Calculated band gap, formation energy and volume per atom for crystals that contain oxygen

Here we list band gap, formation energy and volume per atom for 13 crystals that contain oxygen. The calculations used SOGGA and were run in VASP 6.6.1. The mean atomic mass is given by the formula of each crystal. It is not a result of the calculations.

```
crystal  structure  band gap (eV)  mean atomic mass (u)  formation energy (eV/atom)  volume per atom (Å³)
YAlO3         R-3c            5.0                  32.8                     -3.3725                  9.99
YAl3O6          R3            4.9                  26.6                     -3.1296                  9.56
HfSiO4      I4_1md            3.3                  45.1                     -3.0235                 10.08
YVO4        I4_1/a            2.7                  34.0                     -3.0349                 11.56
Hf3SiO8       Immm            2.7                  57.6                     -3.2686                 11.12
LaLuO3       P-6m2            1.7                  72.4                     -3.2412                 19.53
LaYO3        P-6m2            1.7                  55.2                     -3.2816                 20.10
CaCdO2      P4/nmm            1.1                  46.1                     -2.0283                 13.21
BaW2O6       P-31m            0.0                  66.8                     -2.2434                 15.20
MgBi2O6       Cmmm            0.0                  59.8                     -1.2690                 12.90
MgBi2O6    P-42_1m            0.0                  59.8                     -1.2197                 13.11
BaMo2O6      P-31m            0.0                  47.2                     -2.2351                 14.95
ZnCuO2        P3m1            0.0                  40.2                     -0.8776                 11.46
```

The largest volume per atom belongs to LaYO3 (20.10 Å³). The smallest volume per atom belongs to YAl3O6 (9.56 Å³). In most cases, the mean atomic mass is higher where the volume per atom is larger. This is a tendency, not a rule. Compare CaCdO2 and Hf3SiO8. CaCdO2 has the larger volume per atom, 13.21 Å³ against 11.12 Å³. But its mean atomic mass is lower, 46.1 u against 57.6 u.